Calculated elastic constant C33, elastic constant C11 and elastic constant C44 of crystals that contain mercury

Calculations with Stillinger-Weber in LAMMPS give the elastic constant C33, elastic constant C11 and elastic constant C44 of the 8 crystals that contain mercury listed here.

| crystal | structure | C33 (GPa) | C11 (GPa) | C44 (GPa) |
|---|---|---|---|---|
| Hg4Te3Se | I-42m | 59.5 | 60 | 18.6 |
| Cd2HgTe2Se | I-4m2 | 67.7 | 75 | 24.0 |
| Hg5Te3Se2 | R3m | 71.2 | 69 | 14.2 |
| Cd4Hg4Te7Se | P3m1 | 72.2 | 69 | 16.2 |
| ZnHg2SeS2 | I-4m2 | 87.3 | 104 | 17.6 |
| Cd3Hg3Se5S | P3m1 | 94.9 | 90 | 23.0 |
| CdHgSeS | R3m | 103.4 | 97 | 25.8 |
| Zn8Hg2Te4SeS5 | R3m | 112.3 | 150 | 22.4 |

- The highest elastic constant C11 in the table belongs to Zn8Hg2Te4SeS5 (150 GPa), the lowest to Hg4Te3Se (60 GPa).
- As a rule, the crystals with the higher elastic constant C11 are also those whose elastic constant C33 is higher.
- Cd2HgTe2Se and Cd4Hg4Te7Se go against this tendency. The elastic constant C11 of Cd2HgTe2Se is higher (75 GPa against 69 GPa), while its elastic constant C33 is lower: 67.7 GPa against 72.2 GPa.
- The 4 crystals that contain sulfur have a mean elastic constant C11 of 110 GPa, compared with 68 GPa for the others.